We report the volume per atom, density and maximum atomic spin moment of 10 crystals that contain cobalt, calculated at the PBE+D3(BJ) level with VASP.

| crystal | volume per atom (Å³) | density (g/cm³) | max. spin moment of an atom (μB) |
|---|---|---|---|
| CrCo3O8 (R-3m) | 10.2 | 4.838 | 1.39 |
| CoRuBr6 (P-31m) | 25.8 | 5.139 | 0.66 |
| CoCuS2 (P-6m2) | 15.8 | 4.910 | 1.48 |
| Co3Ni2Si3Ge2 (Cmmm) | 11.9 | 7.293 | 0.53 |
| CoNiO4 (R-3m) | 10.2 | 4.951 | 0.74 |
| ZnCoAsCl (Cm) | 21.2 | 4.602 | 2.02 |
| CoSO (P3m1) | 11.8 | 5.020 | 0.15 |
| CoS (P4/nmm) | 15.0 | 5.035 | 0.36 |
| FeCoO4 (P2/m) | 10.3 | 4.801 | 2.03 |
| Sr2CoBr2O2 (I4/mmm) | 19.2 | 5.260 | 2.08 |

In this set, density and volume per atom appear unrelated. Dividing the mean atomic mass (in u) by the volume per atom (in Å³) and multiplying by 1.6605 yields the density in g/cm³.